# Computed surface energy and mean nearest-neighbour distance for a set of films that contain sodium

Each of the 12 films that contain sodium in the table has its surface energy and mean nearest-neighbour distance from a calculation with PET-OMat-S+D3(BJ), run in UPET.

```
crystal	crystal structure	film	surface energy (J/m²)	mean nearest-neighbour distance (Å)
NaF(001)	rock salt	11.4 Å	0.517	2.31
BaNaBi(10-10)	P-62m	14.8 Å	0.612	3.35
NaNO2(100)	Imm2	5.3 Å	0.348	1.56
Na3VO4(100)	I-42m	5.0 Å	0.904	1.90
Na2PdC2(11-20)	P-3m1	6.7 Å	0.630	1.90
NaCoO2(11-20)	R-3m	7.2 Å	1.565	1.99
Na3PS4(001)	I-43m	17.3 Å	0.485	2.34
NaSi2(001)	P4_132	6.4 Å	0.709	2.55
K4NaCl5(100)	C2/m	19.1 Å	0.469	2.97
Na2LaLuS4(010)	C2/m	6.1 Å	1.070	2.68
NaLaTe2(10-10)	R-3m	4.0 Å	0.682	3.02
K3Na2Cl5(100)	Immm	4.2 Å	0.322	2.80
```

BaNaBi(10-10) has the largest mean nearest-neighbour distance in the table, 3.35 Å, and NaNO2(100) has the smallest, at 1.56 Å. Knowing the surface energy of a crystal here says little about its mean nearest-neighbour distance.